The table gives volume per atom, degree of spin polarisation near the Fermi level and maximum atomic spin moment for 7 crystals of two elements, calculated with optB88-vdW in VASP.

| crystal | structure | volume per atom (Å³) | degree of spin polarisation (%) | max. spin moment of an atom (μB) |
|---|---|---|---|---|
| FeNi3 | Cu3Au type | 11.0 | 62.3 | 2.839 |
| FeCo | Amm2 | 11.3 | 63.0 | 2.617 |
| FeNi | WC type | 11.2 | 52.1 | 2.430 |
| FeCo | R-3m | 11.2 | 46.6 | 2.429 |
| FePb | P2_13 | 19.2 | 55.9 | 2.393 |
| FeGe | P2_13 | 12.9 | 70.3 | 1.130 |
| AlFe | CsCl type | 11.8 | 71.4 | 0.708 |

Of all entries, FePb has the largest volume per atom (19.2 Å³) and FeNi3 the smallest (11.0 Å³). Where the maximum atomic spin moment is larger, the volume per atom is mostly smaller.

An exception is FePb. Its maximum atomic spin moment, 2.393 μB, is larger than that of AlFe, 0.708 μB, but its volume per atom, 19.2 Å³, is larger than the 11.8 Å³ of AlFe. For FeCo (R-3m) and FePb the maximum atomic spin moments are nearly equal, 2.429 μB and 2.393 μB, while the volumes per atom differ clearly, 11.2 Å³ and 19.2 Å³.